Using r2SCAN in VASP, I worked out the maximum shift of a host atom, defect formation energy and outward shift of the neighbours for 9 silicon vacancies in crystals that contain germanium, and these calculated values make up the table below.

\begin{tabular}{lrrrrr}
\hline
crystal & crystal structure & defect & max. shift of a host atom (Å) & defect formation energy (eV) & mean outward shift of neighbours (Å) \\
\hline
Si7Ge2C3 & Cm & Si vacancy (site 7 of 7), cell of 35 atoms & 0.36 & 3.30 & 0.34 \\
Ge2SiN4 & I-42d & Si vacancy, cell of 27 atoms & 0.13 & 10.49 & 0.09 \\
Si2GeSnC2 & P3m1 & Si vacancy (4-fold site), cell of 23 atoms & 0.35 & 1.40 & 0.01 \\
Si15Ge & Amm2 & Si vacancy (site 3 of 11), cell of 31 atoms & 0.08 & 3.78 & -0.03 \\
Si4Ge & Imma & Si vacancy (site 2 of 4), cell of 29 atoms & 0.18 & 3.58 & -0.12 \\
Si4Ge5Sn & Imm2 & Si vacancy (site 3 of 4), cell of 29 atoms & 0.22 & 3.06 & -0.17 \\
Si4GeC & P3m1 & Si vacancy (site 4 of 4), cell of 23 atoms & 0.19 & 1.77 & -0.19 \\
SiGe & I-4m2 & Si vacancy (next to 2 Ge and 2 Si), cell of 29 atoms & 0.34 & 3.55 & -0.21 \\
Si7GeSn2 & Imm2 & Si vacancy (site 4 of 7), cell of 29 atoms & 2.34 & 2.08 & -0.60 \\
\hline
\end{tabular}

In most cases a higher defect formation energy goes with a smaller maximum shift of a host atom. The Si vacancy in Si7Ge2C3 goes against this. Its defect formation energy is higher than that of the Si vacancy in Si4GeC (3.30 eV against 1.77 eV), yet its maximum shift of a host atom is larger (0.36 Å against 0.19 Å). The Si vacancy in Ge2SiN4 comes out with the highest defect formation energy in the table, 10.49 eV, whilst the Si vacancy in Si2GeSnC2 has the lowest defect formation energy, 1.40 eV. The defects are neutral, and their energies are given for atoms exchanged with the pure elements.